For 10 crystals that contain tantalum, the volume per atom, formation energy and density are given in the following table. The values were obtained from calculations with PET-MAD-S 1.6 in UPET. No calculation is needed for the mean atomic mass, since it follows from the formula of each crystal.

```
crystal             volume per atom (Å³)  formation energy (eV/atom)  density (g/cm³)  mean atomic mass (u)
TaWN2 (Pmm2)                       10.43                       −0.76            15.63                 98.20
TaWC2 (C2/m)                       10.76                       −0.26            15.01                 97.20
Ta3WMoC5 (Imm2)                    10.79                       −0.38            13.59                 88.27
TiTa3WC5 (Imm2)                    10.75                       −0.64            12.89                 83.46
ZrTa3C4 (Cmmm)                     11.56                       −0.82            12.25                 85.26
HfTa2Nb2C5 (Imm2)                  11.39                       −0.81            11.46                 78.63
TaAl2Pt (Pmc2_1)                   15.76                       −0.48            11.32                107.50
TaNbCN (Pmm2)                      11.21                       −0.91            11.11                 74.97
TiTa (WC type)                     17.90                        0.12            10.61                114.41
Ti3TaSi2Ge2 (Pmmm)                 15.41                       −0.40             7.09                 65.75
```

Of all crystals in the table, TiTa has the largest volume per atom, 17.90 Å³, while TaWN2 has the smallest volume per atom, 10.43 Å³. In general, the volume per atom tends to be smaller where the density is higher. This is a tendency, not a strict rule. The trend does not hold everywhere. Compared with TaNbCN, ZrTa3C4 has a higher density (12.25 g/cm³ against 11.11 g/cm³), but its volume per atom is larger (11.56 Å³ against 11.21 Å³). Density is mean atomic mass divided by volume per atom. ZrTa3C4 has the larger volume per atom, but its mean atomic mass of 85.26 u exceeds the 74.97 u of TaNbCN, and this makes ZrTa3C4 the denser crystal. When the mean volume per atom is taken separately, 11.08 Å³ is obtained for the 6 crystals that contain carbon and 14.88 Å³ for the others. If TaAl2Pt is compared with TaNbCN, almost equal values of density are found, 11.32 g/cm³ and 11.11 g/cm³. The volume per atom is clearly different, though: 15.76 Å³ and 11.21 Å³.